### Results for films with (100) faces: band gap, electron affinity and ionisation energy

Using VASP, the band gap, electron affinity and ionisation energy of 8 films with (100) faces were calculated with PBE. The results are tabulated below. The calculations were performed on structures relaxed in advance with r2SCAN.

<table>
<tr><th>crystal</th><th>crystal structure</th><th>film</th><th>band gap (eV)</th><th>electron affinity (eV)</th><th>ionisation energy (eV)</th></tr>
<tr><td>AlIn2As3(100)</td><td>I-4m2</td><td>10.5 Å</td><td>0.81</td><td>4.11</td><td>4.928</td></tr>
<tr><td>Mg4ZnO5(100)</td><td>C2/m</td><td>17.2 Å</td><td>0.26</td><td>4.06</td><td>4.317</td></tr>
<tr><td>AlGa4As5(100)</td><td>Imm2</td><td>8.1 Å</td><td>1.08</td><td>3.94</td><td>5.020</td></tr>
<tr><td>Si2Ge3Sn(100)</td><td>I-4m2</td><td>6.1 Å, H-capped</td><td>1.02</td><td>3.40</td><td>4.426</td></tr>
<tr><td>BaClF(100)</td><td>P4/nmm</td><td>10.9 Å</td><td>4.86</td><td>1.15</td><td>6.009</td></tr>
<tr><td>MgHg2Te3(100)</td><td>I-4m2</td><td>9.2 Å</td><td>1.01</td><td>4.17</td><td>5.183</td></tr>
<tr><td>KH2N(100)</td><td>P4_2/ncm</td><td>12.4 Å</td><td>2.04</td><td>1.45</td><td>3.482</td></tr>
<tr><td>Sc2GaN3(100)</td><td>Cmc2_1</td><td>16.1 Å</td><td>1.04</td><td>1.89</td><td>2.937</td></tr>
</table>

The band gap is largest for BaClF(100) and smallest for Mg4ZnO5(100), with values of 4.86 eV and 0.26 eV respectively. Crystals with a larger band gap mostly have a smaller electron affinity. One exception is given by MgHg2Te3(100) and Mg4ZnO5(100), with values of band gap of 1.01 eV and 0.26 eV and values of electron affinity of 4.17 eV and 4.06 eV. Here the crystal with the larger band gap, MgHg2Te3(100), has the larger electron affinity. The crystals Si2Ge3Sn(100) and Sc2GaN3(100) have nearly the same band gap (1.02 eV and 1.04 eV) but clearly different values of electron affinity (3.40 eV and 1.89 eV).